# A table of crystals of space group P3m1 that contain arsenic with their minimum direct gaps

We calculated the minimum direct gaps of 10 crystals of space group P3m1 that contain arsenic with PW91 in FLEUR MaX-R8.1, and the table collects the results. A relaxation with PBEsol preceded these calculations and fixed the structures. Unlike the other columns, the mean atomic mass comes directly from the formula, not from the calculations.

| crystal | mean atomic mass (u) | minimum direct gap (eV) |
|---|---|---|
| AlGaSbAs | 73 | 0.28 |
| Al2SbAs | 63 | 0.37 |
| Al2BAs3 | 48 | 0.39 |
| GaAlAs2 | 62 | 0.73 |
| Ga3As2P | 65 | 0.79 |
| Al2InAs3 | 66 | 0.82 |
| Al2GaAs3 | 58 | 1.09 |
| Al2InAsP2 | 51 | 1.66 |
| Al2AsP | 40 | 1.95 |
| Al3As2P | 44 | 2.16 |

Of all entries, Al3As2P has the largest minimum direct gap (2.16 eV) and AlGaSbAs has the smallest (0.28 eV). The minimum direct gap and the mean atomic mass tend to move in opposite directions: a larger minimum direct gap usually means a lower mean atomic mass. Al2InAs3 and Al2BAs3 go against this tendency: Al2InAs3 has the larger minimum direct gap (0.82 eV against 0.39 eV), yet its mean atomic mass, 66 u, is higher than that of Al2BAs3, 48 u. The 4 crystals that contain phosphorus have a mean minimum direct gap of 1.64 eV, the others one of 0.61 eV.